# Results for films that contain copper: mean nearest-neighbour distance, minimum direct gap and ionisation energy

For 12 films that contain copper, the table reports the mean nearest-neighbour distance, minimum direct gap and ionisation energy as calculated with HSE06 in the unnamed code.

```
crystal	crystal structure	film	mean nearest-neighbour distance (Å)	minimum direct gap (eV)	ionisation energy (eV)
In2CuAgTe2Se2(100)	C2	12.2 Å	2.5594	1.36	5.5
Cu2GeSe2S(100)	Cmc2_1	17.3 Å	2.3011	1.36	5.5
Al2CuAgTe4(100)	I-42m	9.1 Å	2.5642	1.50	5.6
Sr2ZnCu2S2O2(100)	I4/mmm	6.0 Å	2.2447	1.61	4.5
HfCu2Se3(110)	C2/m	7.5 Å	2.3927	2.14	5.9
CaCu2S2(11-20)	P-3m1	11.5 Å	2.4215	2.26	4.6
Mg2InCuS4(100)	I-42m	5.6 Å	2.3800	2.42	5.5
SrCu2SiS4(100)	I-42m	15.3 Å	2.2845	2.53	5.6
Cu2SiS3(100)	Cmc2_1	16.2 Å	2.1666	3.00	5.9
CuScO2(11-20)	R-3m	4.8 Å	1.8752	3.40	4.9
Ba2Cu2O3(100)	C2/m	12.9 Å	1.9842	3.47	4.4
AlCuO2(10-10)	P6_3/mmc	7.4 Å	1.8485	3.76	5.4
```

Of all entries, Al2CuAgTe4(100) has the largest mean nearest-neighbour distance (2.5642 Å) and AlCuO2(10-10) the smallest mean nearest-neighbour distance (1.8485 Å). In most pairs of crystals, the one with the larger minimum direct gap has the smaller mean nearest-neighbour distance. CaCu2S2(11-20) runs against this trend. Its minimum direct gap is larger than that of Cu2GeSe2S(100) (2.26 eV against 1.36 eV), yet its mean nearest-neighbour distance is larger (2.4215 Å against 2.3011 Å).